Listed here are 9 nickel-doped crystals that contain oxygen with their change in volume per atom and distance to the site's neighbours, as calculated with SevenNet-l3i5 in SevenNet.

| crystal | crystal structure | defect | change in volume (%) | mean distance to neighbours (Å) |
|---|---|---|---|---|
| LaCuO2 | R-3m | Ni-doped, cell of 32 atoms | -0.2 | 1.79 |
| SrTiO3 | I4/mcm | Ni-doped, cell of 40 atoms | -1.4 | 1.91 |
| BaCu2O2 | I4_1/amd | Ni-doped, cell of 30 atoms | -0.6 | 1.81 |
| Zn2CdO3 | Cmc2_1 | Ni-doped, cell of 24 atoms | 0.0 | 2.03 |
| Ga2O3 | C2/m | Ni-doped, cell of 30 atoms | 0.3 | 1.86 |
| Li2ZrTeO6 | R3 | Ni-doped, cell of 40 atoms | 1.1 | 2.07 |
| Li2O | Pnma | Ni-doped, cell of 48 atoms | 2.3 | 2.03 |
| MgZn3O4 | P-4m2 | Ni-doped, cell of 32 atoms | -0.1 | 1.99 |
| Ga4CdO7 | C2/c | Ni-doped, cell of 24 atoms | -0.1 | 1.86 |

The largest distance to the site's neighbours in the table belongs to Ni-doped Li2ZrTeO6 (2.07 Å), the smallest to Ni-doped LaCuO2 (1.79 Å). I see a general tendency for the distance to the site's neighbours to be larger in crystals whose change in volume per atom is larger. Compare Ni-doped Ga2O3 and Ni-doped MgZn3O4. Although the change in volume per atom of Ni-doped Ga2O3 (0.3 %) is larger than that of Ni-doped MgZn3O4 (-0.1 %), the distance to the site's neighbours of Ni-doped Ga2O3 (1.86 Å) is smaller than that of Ni-doped MgZn3O4 (1.99 Å).